Longitudinal speed of sound and Young's modulus of crystals that contain nitrogen

Below, longitudinal speed of sound and Young's modulus for 13 crystals that contain nitrogen. All of it was calculated in UPET at the PET-MAD-S 1.6 level.

| crystal | structure | longitudinal speed of sound (km/s) | Young's modulus (GPa) |
|---|---|---|---|
| GaIn2N3 | P3m1 | 6.0 | 168 |
| HfGeN2 | C2/m | 5.1 | 198 |
| AlGa3In2N6 | P31m | 6.9 | 231 |
| ZrHf4TiN4 | Pm | 5.3 | 250 |
| TiTa2N3 | I4/mmm | 5.9 | 297 |
| Zr2HfTiN4 | C2/m | 6.8 | 332 |
| Ti2NbN3 | Immm | 8.3 | 336 |
| Zr6CN5 | C2/m | 7.5 | 350 |
| Si3GeSn2N8 | R3m | 8.7 | 386 |
| TiNbCN | I-4m2 | 8.4 | 388 |
| TaNbVN3 | P-6 | 7.1 | 395 |
| Ta2Nb2PN3 | C2 | 6.9 | 427 |
| TaNb2V3N6 | P-6 | 8.3 | 466 |

Si3GeSn2N8 has the highest longitudinal speed of sound in the table, 8.7 km/s, while HfGeN2 has the lowest, 5.1 km/s. On the whole, the crystals with a higher Young's modulus are also the ones with a higher longitudinal speed of sound.

Compare Ta2Nb2PN3 and Ti2NbN3. The Young's modulus of Ta2Nb2PN3 is higher (427 GPa against 336 GPa), but its longitudinal speed of sound is lower (6.9 km/s against 8.3 km/s). Compare Zr2HfTiN4 and Ti2NbN3: the Young's modulus is almost equal (332 GPa against 336 GPa), the longitudinal speed of sound is not (6.8 km/s against 8.3 km/s).